For 9 point defects in crystals that contain fluorine, I computed the gap between filled and empty levels and maximum atomic spin moment with CP2K at the PBE level, and the results are collected in the following table. Before these calculations, I relaxed the crystal structures with r2SCAN.

```
crystal	crystal structure	defect	gap between filled and empty levels (eV)	max. spin moment of an atom (μB)
CaF2	fluorite	H interstitial, cell of 25 atoms	3.377	0.71
CsRbKCrF6	F-43m	Cs-on-Rb antisite, cell of 40 atoms	2.674	3.01
MnF2	P4_2/mnm	Ni-doped, cell of 24 atoms	1.338	4.89
PbF2	fluorite	Sb-doped, cell of 24 atoms	1.151	0.97
CaMgF4	I4_1md	Au-doped, cell of 24 atoms	0.669	0.67
K2NaAlF6	Fm-3m	Zn-doped, cell of 40 atoms	0.401	1.09
Li2TiF6	P4_2/mnm	Bi-doped, cell of 36 atoms	0.209	0.45
ZnF2	P4_2/mnm	Zn vacancy, cell of 23 atoms	0.000	0.00
BaClF	P4/nmm	Ba vacancy, cell of 23 atoms	0.000	0.00
```

Crystals with a larger maximum atomic spin moment mostly have a larger gap between filled and empty levels as well. Compared with the H interstitial in CaF2, Ni-doped MnF2 has a larger maximum atomic spin moment, 4.89 μB against 0.71 μB. Its gap between filled and empty levels, however, is smaller: 1.338 eV for Ni-doped MnF2 and 3.377 eV for the H interstitial in CaF2.